This table holds shear modulus and elastic constant C11 of 7 crystals that contain sulfur, all worked out by calculation in the unnamed code with rVV10.

```
crystal            shear modulus (GPa)  C11 (GPa)
SiS2 (CdI2 type)                 29.61     186.41
ZrS2 (CdI2 type)                 24.41     131.68
ZrSi3S8 (P-3m1)                  23.21     142.37
Hf2Sn2SeS7 (P3m1)                22.40     124.62
Zr2Sn2SeS7 (P3m1)                21.89     120.76
Zr3SiS8 (P-3m1)                  21.59     131.10
Sn4TeS7 (P3m1)                   18.32     102.80
```

Of the crystals listed, SiS2 has the highest shear modulus (29.61 GPa). The lowest belongs to Sn4TeS7 (18.32 GPa). On the whole, the shear modulus is higher where the elastic constant C11 is higher.

Not every pair follows the tendency. ZrSi3S8 has a higher elastic constant C11 than ZrS2 (142.37 GPa and 131.68 GPa), but its shear modulus is lower (23.21 GPa and 24.41 GPa). Among the crystals, the 3 that contain tin average 20.87 GPa in shear modulus. The others average 24.70 GPa.